**Calculated formation energy, density and mean nearest-neighbour distance of crystals that contain antimony**

For 13 crystals that contain antimony, the formation energy, density and mean nearest-neighbour distance have been calculated with PET-MAD-S 1.6, using UPET 0.3.1. The results are collected in the table below. Unlike the other columns, the mean atomic mass was not calculated but derived from the formula.

| crystal | mean atomic mass (u) | formation energy (eV/atom) | density (g/cm³) | mean nearest-neighbour distance (Å) |
|---|---|---|---|---|
| Al12Sb2As9P (Pm) | 53.0 | -0.54 | 3.71 | 2.4605 |
| B2SbAs (R3m) | 54.6 | 0.16 | 5.71 | 2.1188 |
| AlGaSbP (Pmm2) | 62.4 | -0.36 | 4.23 | 2.4710 |
| V3Sb (Pm-3n) | 68.6 | -0.26 | 7.73 | 2.5250 |
| Al3Ga2Sb4As (R3m) | 78.2 | -0.30 | 4.65 | 2.6025 |
| Ga6Sb3As2P (Pm) | 80.4 | -0.31 | 5.28 | 2.4806 |
| GaIn5Sb3AsP2 (Pm) | 95.5 | -0.25 | 5.36 | 2.6142 |
| GaSb (CsCl type) | 95.7 | 0.28 | 6.85 | 3.1117 |
| InAlSb2 (Ima2) | 96.3 | -0.24 | 4.98 | 2.7106 |
| GaIn2Sb2As (C2/m) | 103.0 | -0.02 | 6.87 | 2.8085 |
| AlIn5Sb6 (P-4m2) | 111.0 | -0.24 | 5.42 | 2.7940 |
| Ga2BiSb (P-4m2) | 117.5 | -0.13 | 6.40 | 2.7017 |
| In2BiSbTe4 (C2/m) | 133.8 | -0.27 | 6.70 | 3.1665 |

The highest formation energy in the table belongs to GaSb (0.28 eV/atom), the lowest to Al12Sb2As9P (-0.54 eV/atom). Where the density is higher, the formation energy is usually higher too. V3Sb and B2SbAs form an exception: the higher density belongs to V3Sb (7.73 g/cm³, compared with 5.71 g/cm³), whereas its formation energy (-0.26 eV/atom) is lower than that of B2SbAs (0.16 eV/atom). A further exception is found for In2BiSbTe4 and InAlSb2. The density of In2BiSbTe4 is higher (6.70 g/cm³ against 4.98 g/cm³), yet its formation energy is lower than that of InAlSb2 (-0.27 eV/atom against -0.24 eV/atom). A distinction can be drawn between the 4 crystals that contain phosphorus, with a mean formation energy of -0.36 eV/atom, and the rest, with -0.11 eV/atom.